Calculated outward shift of the neighbours, density of states near the Fermi level and maximum shift of a host atom of point defects in crystals that contain niobium

The following table collects outward shift of the neighbours, density of states near the Fermi level and maximum shift of a host atom for 13 point defects in crystals that contain niobium. These are calculated values, obtained with r2SCAN using VASP 6.6.1.

| crystal | crystal structure | defect | mean outward shift of neighbours (Å) | DOS within 0.4 eV of the Fermi level (states/eV per atom) | max. shift of a host atom (Å) |
|---|---|---|---|---|---|
| NbSiC2 | P6_3mc | Si-on-Nb antisite, cell of 32 atoms | -0.169 | 0.35 | 0.20 |
| HfTi2NbO8 | Pmmm | O vacancy (next to 1 Nb and 2 Ti), cell of 35 atoms | -0.091 | 0.22 | 0.40 |
| Nb3Bi | Pm-3n | Bi vacancy, cell of 31 atoms | -0.058 | 0.87 | 0.06 |
| TaNbAl12Mo2 | Pmmm | Al vacancy (site 2 of 6), cell of 31 atoms | -0.043 | 0.28 | 0.09 |
| KSrNbPO6 | F-43m | Sr-on-K antisite, cell of 40 atoms | -0.035 | 0.45 | 0.04 |
| Ti2TaNbRu4 | R-3m | Ti-on-Nb antisite, cell of 32 atoms | -0.026 | 0.97 | 0.03 |
| TiTaNbAl9 | Fmm2 | Al vacancy (next to 8 Al, 1 Nb, 2 Ta and 1 Ti), cell of 35 atoms | -0.022 | 0.35 | 0.06 |
| Nb3MoN4 | P-6m2 | N vacancy (next to 6 Nb), cell of 31 atoms | -0.018 | 0.42 | 0.04 |
| Nb3Al | Pm-3n | Nb-on-Al antisite, cell of 32 atoms | 0.024 | 1.07 | 0.03 |
| TaNb2C3 | I4/mmm | C-on-Nb antisite, cell of 30 atoms | 0.035 | 0.27 | 0.13 |
| NbVC | P3m1 | V vacancy, cell of 26 atoms | 0.082 | 0.60 | 0.08 |
| TiNbAlC | P-6m2 | Ti vacancy, cell of 31 atoms | 0.088 | 0.33 | 0.09 |
| NbGe3 | Pm-3n | Ge-on-Nb antisite, cell of 32 atoms | 0.117 | 0.75 | 0.12 |

The density of states near the Fermi level and the maximum shift of a host atom tend to move in opposite directions: where the density of states near the Fermi level is higher, the maximum shift of a host atom is mostly smaller. An exception is the Ge-on-Nb antisite in NbGe3. Its density of states near the Fermi level (0.75 states/eV per atom) is higher than that of the Al vacancy in TiTaNbAl9 (0.35 states/eV per atom), while its maximum shift of a host atom (0.12 Å) is larger than that of the Al vacancy in TiTaNbAl9 (0.06 Å). The density of states near the Fermi level ranges from 0.22 states/eV per atom for the O vacancy in HfTi2NbO8 to 1.07 states/eV per atom for the Nb-on-Al antisite in Nb3Al.